# Point defects in crystals that contain sulfur: defect formation energy, maximum shift of a host atom and gap between filled and empty levels

We calculated defect formation energy, maximum shift of a host atom and gap between filled and empty levels for 11 point defects in crystals that contain sulfur. The method was r2SCAN. The program was the unnamed code. The results are listed below.

| crystal | crystal structure | defect | defect formation energy (eV) | max. shift of a host atom (Å) | gap between filled and empty levels (eV) |
|---|---|---|---|---|---|
| Ga3In2P3S3 | Pmm2 | Ga vacancy (next to 3 P and 1 S), cell of 32 atoms | 4.4 | 1.379 | 0.000 |
| MgZn5S6 | Cm | S vacancy (site 4 of 6), cell of 35 atoms | 4.2 | 0.554 | 2.600 |
| Zn2Cd5Se6S | R3m | Cd vacancy (site 5 of 5), cell of 41 atoms | 3.7 | 0.252 | 0.000 |
| Zn5Te3S2 | R3m | Zn-on-Te antisite (site 3 of 3), cell of 30 atoms | 3.4 | 0.787 | 0.794 |
| Cd4SeS3 | P3m1 | S vacancy (site 1 of 3), cell of 31 atoms | 3.1 | 0.805 | 1.698 |
| SnPb5Se2S4 | Cmmm | S-on-Pb antisite (site 3 of 3), cell of 24 atoms | 3.1 | 0.298 | 0.000 |
| Na2Cu4S3 | C2/m | S vacancy (site 3 of 3), cell of 35 atoms | 2.9 | 0.256 | 0.545 |
| KAuS | Cmcm | Au interstitial, cell of 25 atoms | 2.5 | 0.599 | 0.000 |
| Au2SnS3 | Cc | S vacancy (site 1 of 3), cell of 35 atoms | 1.3 | 0.602 | 1.125 |
| BaAl2Se2S2 | Cccm | Li interstitial, cell of 43 atoms | 0.8 | 0.116 | 0.362 |
| MgHgS2 | P-4m2 | Mg interstitial, cell of 33 atoms | 0.3 | 0.673 | 0.494 |

No clear trend links maximum shift of a host atom and gap between filled and empty levels in these data. The Au interstitial in KAuS and the S vacancy in Au2SnS3 share almost the same maximum shift of a host atom: 0.599 Å against 0.602 Å. Their gap between filled and empty levels differs clearly: 0.000 eV against 1.125 eV.

All defects are neutral. Their energies refer to atoms exchanged with the pure elements.